Using UPET at the PET-OMAD-S level, the elastic constant C12, shear modulus, elastic constant C33 and volume per atom were obtained for 12 crystals of space group R-3m that contain carbon. They are listed below.

| crystal | C12 (GPa) | shear modulus (GPa) | C33 (GPa) | volume per atom (Å³) |
|---|---|---|---|---|
| Nb5CN4 | 184.1 | 140.06 | 420.1 | 10.6 |
| TaNbC2 | 178.0 | 143.59 | 423.7 | 11.0 |
| Ta3Al4C6 | 159.9 | 137.33 | 398.2 | 11.1 |
| Hf3Nb2CN4 | 142.6 | 151.15 | 409.4 | 11.2 |
| Hf4VC5 | 124.8 | 176.61 | 450.0 | 11.5 |
| Al4C3 | 132.0 | 105.57 | 355.9 | 11.5 |
| ScNbC2 | 106.5 | 154.62 | 389.6 | 11.5 |
| Hf5CN4 | 137.7 | 163.30 | 424.3 | 11.5 |
| Zr5CN4 | 129.5 | 139.17 | 372.8 | 12.0 |
| Al2CS | 56.1 | 119.84 | 362.9 | 12.0 |
| Zr5Al2C3 | 74.9 | 84.00 | 199.8 | 16.1 |
| Sb4C3 | 44.4 | 33.83 | 75.9 | 18.5 |

The volume per atom ranges from 10.6 Å³ for Nb5CN4 to 18.5 Å³ for Sb4C3. Where the volume per atom is larger, the elastic constant C12 is mostly lower. The tendency does not hold for Zr5CN4 and ScNbC2. Although Zr5CN4 has the larger volume per atom of the two (12.0 Å³, 11.5 Å³), its elastic constant C12 of 129.5 GPa is higher than the 106.5 GPa of ScNbC2.